The table below lists the ionisation energy and band gap of 16 films with (010) faces, as calculated with LDA in SIESTA 5.4.2. Before these calculations, the structures had been relaxed using PBEsol.

\begin{tabular}{lrrrr}
\hline
crystal & crystal structure & film & ionisation energy (eV) & band gap (eV) \\
\hline
YTaO4(010) & P2/c & 5.4 Å & 7.9 & 4.55 \\
ZrO2(010) & Pca2\_1 & 15.2 Å & 7.2 & 3.30 \\
SiGeO4(010) & P2\_1/c & 4.3 Å & 8.8 & 3.04 \\
HfTiO4(010) & Pc & 9.9 Å & 7.5 & 2.97 \\
ZnSiN2(010) & Pna2\_1 & 15.6 Å & 6.3 & 2.86 \\
Mg5ZnO6(010) & Cmmm & 6.3 Å & 4.7 & 2.63 \\
Zn2SeS(010) & Cm & 9.7 Å & 6.0 & 2.46 \\
MgZn3O4(010) & Cm & 8.1 Å & 6.2 & 1.87 \\
TiGeO4(010) & Cmmm & 6.4 Å & 8.0 & 1.69 \\
MgSiP2(010) & Pna2\_1 & 8.1 Å & 5.6 & 1.55 \\
Ga2Se3(010) & Cc & 11.7 Å & 5.5 & 1.23 \\
AlBPN(010) & Cm & 6.1 Å & 5.1 & 1.21 \\
Si5Sn(010) & Imm2 & 5.9 Å, H-capped & 4.5 & 1.07 \\
AuBiO3(010) & Ama2 & 6.6 Å & 5.8 & 1.01 \\
SiSn(010) & Amm2 & 12.7 Å, H-capped & 4.5 & 0.87 \\
YScN2(010) & C2/m & 5.0 Å & 3.0 & 0.17 \\
\hline
\end{tabular}

The ionisation energy ranged from 3.0 eV for YScN2(010) to 8.8 eV for SiGeO4(010). On the whole, where the band gap was larger, the ionisation energy was higher too.

Compared with TiGeO4(010), ZnSiN2(010) had a larger band gap, 2.86 eV against 1.69 eV, and yet a lower ionisation energy, 6.3 eV against 8.0 eV, contrary to the tendency. Averaged over the 8 crystals that contain oxygen, the ionisation energy was 7.0 eV, and over the remaining ones 5.1 eV.